For 14 crystals of two elements, the table gives the density and volume per atom as we calculate them with r2SCAN+D3(BJ), using GPAW 26.7.0. The formula alone gives the mean atomic mass, so this column is not a calculated result.

| crystal | density (g/cm³) | volume per atom (Å³) | mean atomic mass (u) |
|---|---|---|---|
| PtSe2 (CdI2 type) | 9.4 | 20.88 | 117.67 |
| InPd (rock salt) | 9.3 | 19.70 | 110.62 |
| FeGe2 (I4/mcm) | 7.7 | 14.39 | 67.03 |
| SnO2 (rutile) | 7.1 | 11.81 | 50.24 |
| SbAs (R3m) | 6.4 | 25.64 | 98.34 |
| GaN (wurtzite) | 6.0 | 11.58 | 41.87 |
| SnSe2 (CdI2 type) | 5.8 | 26.41 | 92.22 |
| CdSe (wurtzite) | 5.6 | 28.39 | 95.69 |
| MoS2 (P-3m1) | 5.0 | 17.76 | 53.36 |
| BaCu (rock salt) | 4.7 | 35.12 | 100.44 |
| ZnS (wurtzite) | 4.2 | 19.14 | 48.72 |
| CO2 (I-42d) | 3.2 | 7.51 | 14.67 |
| SiC (wurtzite) | 3.2 | 10.29 | 20.05 |
| MgB2 (P6/mmm) | 2.7 | 9.40 | 15.31 |

Crystals with a higher mean atomic mass mostly have a larger volume per atom as well. PtSe2 and CdSe go against this tendency: PtSe2 has the higher mean atomic mass (117.67 u against 95.69 u), yet its volume per atom is smaller, 20.88 Å³ against 28.39 Å³. The volume per atom ranges from 7.51 Å³ for CO2 to 35.12 Å³ for BaCu. The 3 crystals that contain selenium have a mean volume per atom of 25.23 Å³, the others one of 16.58 Å³.